This memo collects calculated density, lattice parameter a and minimum direct gap for 10 crystals of space group P4mm that contain oxygen. The calculations were run with rVV10 in VASP.

```
crystal,density (g/cm³),a (Å),minimum direct gap (eV)
ZrTiPb2O6,7.63,5.71,2.764
ZnPbO2,7.62,4.06,1.716
SnPbO3,8.60,4.14,1.609
MgSn3O4,5.06,3.91,1.796
ZrHfPb2O6,8.75,5.89,2.281
BaSnO2,6.20,4.37,1.298
SrTi2PbO6,6.43,3.95,2.350
MgSnO2,4.04,3.90,1.946
In2CdSnO4,5.99,4.00,0.340
Ca2TiSnO6,4.17,3.82,2.573
```

The highest density in the table belongs to ZrHfPb2O6 (8.75 g/cm³), and the lowest belongs to MgSnO2 (4.04 g/cm³). In most cases, a larger lattice parameter a goes together with a higher density. Compare BaSnO2 and ZnPbO2: the lattice parameter a is larger for BaSnO2 (4.37 Å as opposed to 4.06 Å), yet the density of BaSnO2 is lower, at 6.20 g/cm³ against 7.62 g/cm³. Two crystals with nearly equal lattice parameter a are SrTi2PbO6 (3.95 Å) and MgSnO2 (3.90 Å). Their density still differs clearly: 6.43 g/cm³ for SrTi2PbO6, 4.04 g/cm³ for MgSnO2. Of the crystals in the table, 5 contain lead. Their mean density is 7.81 g/cm³, while the remaining crystals average 5.09 g/cm³.